## Films with (110) faces: electron affinity, ionisation energy and minimum direct gap

This screening covers 15 films with (110) faces. For each crystal, the electron affinity, ionisation energy and minimum direct gap were computed at the PBE level using GPAW. The geometries used here come from an earlier relaxation with PBEsol.

\begin{tabular}{lrrrrr}
\hline
crystal & crystal structure & film & electron affinity (eV) & ionisation energy (eV) & minimum direct gap (eV) \\
\hline
SnS2(110) & I-42d & 10.2 Å & 4.943 & 6.478 & 1.5 \\
InCuSe2(110) & I-42d & 4.1 Å & 3.650 & 5.064 & 1.4 \\
AlGaInAs3(110) & C222\_1 & 16.5 Å & 4.205 & 4.601 & 0.4 \\
GaP(110) & zinc blende & 3.8 Å & 3.577 & 5.490 & 2.2 \\
PtSnS4(110) & Imma & 7.6 Å & 5.218 & 5.735 & 0.5 \\
BC2N(110) & P222\_1 & 10.2 Å & 5.137 & 5.463 & 0.3 \\
InAlN2(110) & I-42d & 10.0 Å & 4.237 & 5.303 & 1.3 \\
AlP(110) & zinc blende & 3.9 Å & 3.598 & 5.888 & 2.5 \\
Pb3TeSe2(110) & I4/mmm & 9.3 Å & 3.766 & 4.313 & 0.5 \\
Li3Sb(110) & Fm-3m & 9.2 Å & 2.854 & 3.736 & 0.9 \\
SnSe(110) & rock salt & 8.4 Å & 3.830 & 4.482 & 0.7 \\
GaBi(110) & – & 9 Å, Bi at the surface & 3.670 & 3.837 & 0.3 \\
SiO2(110) & rutile & 8.9 Å & 4.114 & 7.592 & 3.5 \\
SiSn(110) & zinc blende & 6.4 Å, H-capped & 3.230 & 4.700 & 1.5 \\
Si2N2O(110) & – & 9 Å, N at the surface & 3.022 & 6.689 & 3.9 \\
\hline
\end{tabular}

Crystals with a larger minimum direct gap tend to have a higher ionisation energy. The trend is not strict. Compare Li3Sb(110) with BC2N(110). The minimum direct gap is 0.9 eV for Li3Sb(110) and 0.3 eV for BC2N(110). The ionisation energy, however, is 3.736 eV for Li3Sb(110) and 5.463 eV for BC2N(110), so that of Li3Sb(110) is lower.